Calculated density and volume per atom of crystals of the Cu3Au type that contain palladium

This exercise uses calculated data for 18 crystals of the Cu3Au type that contain palladium. The table gives density and volume per atom, obtained with PET-OMat-S in UPET. The calculations do not produce the mean atomic mass. That value is fixed by the composition of each crystal.

| crystal | density (g/cm³) | mean atomic mass (u) | volume per atom (Å³) |
|---|---|---|---|
| LuPd3 | 12.118 | 123.6 | 16.931 |
| Pd3Ru | 11.733 | 105.1 | 14.872 |
| Au3Pd | 16.826 | 174.3 | 17.205 |
| PdIr3 | 19.325 | 170.8 | 14.673 |
| Ag3Pd | 10.440 | 107.5 | 17.100 |
| ScPd3 | 9.401 | 91.1 | 16.083 |
| Pd3Ge | 10.715 | 98.0 | 15.184 |
| CoPd3 | 10.896 | 94.5 | 14.408 |
| PdRu3 | 12.081 | 102.4 | 14.075 |
| Ni3Pd | 9.774 | 70.6 | 11.998 |
| LaPd3 | 10.052 | 114.5 | 18.922 |
| HfPd3 | 12.847 | 124.4 | 16.084 |
| MnPd3 | 10.316 | 93.5 | 15.059 |
| Pd3Sn | 11.036 | 109.5 | 16.476 |
| NiPd3 | 10.990 | 94.5 | 14.276 |
| Fe3Pd | 8.798 | 68.5 | 12.927 |
| Cu3Pd | 9.659 | 74.3 | 12.767 |
| Cd3Pd | 9.529 | 110.9 | 19.329 |

Next we compare the mean atomic mass with the volume per atom. Crystals with a higher mean atomic mass mostly have a larger volume per atom as well. PdIr3 and Ag3Pd run against this tendency. Although PdIr3 has the higher mean atomic mass (170.8 u, compared with 107.5 u for Ag3Pd), its volume per atom of 14.673 Å³ is smaller than the 17.100 Å³ of Ag3Pd. Take Cu3Pd 12.767 Å³, Ag3Pd 17.100 Å³, Au3Pd 17.205 Å³. From one member to the next, a single element is replaced by the one below it in its group. Each step increases the volume per atom. The volume per atom ranges from 11.998 Å³ for Ni3Pd to 19.329 Å³ for Cd3Pd. So Cd3Pd has the largest value, and Ni3Pd has the smallest.